Table of maximum shift of a host atom, defect formation energy and outward shift of the neighbours for silicon vacancies

The values of maximum shift of a host atom, defect formation energy and outward shift of the neighbours shown here for 13 silicon vacancies come from LDA calculations carried out in CP2K.

```
crystal,crystal structure,defect,max. shift of a host atom (Å),defect formation energy (eV),mean outward shift of neighbours (Å)
CoNi3Si8,Pm-3m,"Si vacancy, cell of 23 atoms",0.08,1.8,0.039
Si5Ge3SnC3,Cm,"Si vacancy (site 1 of 5), cell of 23 atoms",0.86,2.2,0.184
Si2Ge3Sn,P3m1,"Si vacancy (site 2 of 4), cell of 47 atoms",2.01,2.5,-0.553
Si7Sn,P-43m,"Si vacancy (next to 3 Si and 1 Sn), cell of 31 atoms",1.22,2.5,-0.357
Si5Ge3,P3m1,"Si vacancy (site 5 of 5), cell of 31 atoms",1.99,2.6,-0.574
SiGe,Imm2,"Si vacancy, −1% biaxial strain in the (001) plane, cell of 31 atoms",0.32,2.6,-0.203
Si4Ge5Sn,R3m,"Si vacancy (site 1 of 4), cell of 29 atoms",0.40,2.7,-0.257
Si6Ge7Sn,R3,"Si vacancy (site 1 of 2), cell of 27 atoms",0.50,2.8,-0.299
ZrTi3Si8,C222,"Si vacancy (site 1 of 3), cell of 23 atoms",0.11,2.8,-0.018
Si3Ge,C2,"Si vacancy (next to 4 Si), cell of 23 atoms",0.61,2.9,-0.254
Si2Ge,P3m1,"Si vacancy (site 6 of 8), cell of 35 atoms",0.43,3.3,-0.233
SiC,P6_3mc,"Si vacancy (site 2 of 2), cell of 31 atoms",0.31,7.4,0.252
TiSi2O6,C222,"Si vacancy, cell of 35 atoms",1.19,13.2,-0.306
```

On the whole, crystals with a larger outward shift of the neighbours have a smaller maximum shift of a host atom, though the trend is not strict. This does not hold for the Si vacancy in Si5Ge3SnC3 and the Si vacancy in Si4Ge5Sn. The outward shift of the neighbours of the Si vacancy in Si5Ge3SnC3 is larger (0.184 Å against -0.257 Å), but its maximum shift of a host atom of 0.86 Å is larger than the 0.40 Å of the Si vacancy in Si4Ge5Sn. Of all the entries, the Si vacancy in SiC comes out with the largest outward shift of the neighbours (0.252 Å) and the Si vacancy in Si5Ge3 with the smallest outward shift of the neighbours (-0.574 Å). Defect energies here are for neutral defects, with atoms exchanged with the pure elements.